### Crystals of three elements compared by volume per atom and density

In this section we look at 10 crystals of three elements, whose volume per atom and density were calculated with r2SCAN in VASP and are given in the table below. We should add that the mean atomic mass does not come from the calculations, since it is fixed by the chemical formula alone.

```
crystal            volume per atom (Å³)  density (g/cm³)  mean atomic mass (u)
PtSnSe4 (P2/m)                     24.5              7.1                 104.9
CaPd2As2 (P4/mmm)                  19.2              7.0                  80.6
Al5GaSb6 (Pmm2)                    29.4              4.4                  77.9
ZrCuGe2 (P4/nmm)                   16.5              7.6                  75.0
Hf2VC3 (P-3m1)                     11.2             10.9                  74.0
LaNiSi2 (Cmcm)                     18.0              5.9                  63.4
Si5GeSn2 (P3m1)                    23.8              3.9                  56.3
Nb4C3N (Pmm2)                      11.4              7.7                  52.7
NbMoB4 (P6/mmm)                     9.0              7.2                  38.7
ZnSiN2 (Ima2)                      11.8              4.3                  30.4
```

In most cases, a crystal with a larger volume per atom also has a higher mean atomic mass, though this should be read as a tendency rather than a strict rule. Si5GeSn2 is one case that doesn't fit. Its volume per atom of 23.8 Å³ is larger than the 16.5 Å³ of ZrCuGe2. Its mean atomic mass of 56.3 u is lower than the 75.0 u of ZrCuGe2. Of the crystals in the table, Al5GaSb6 has the largest volume per atom, 29.4 Å³, and NbMoB4 the smallest, 9.0 Å³.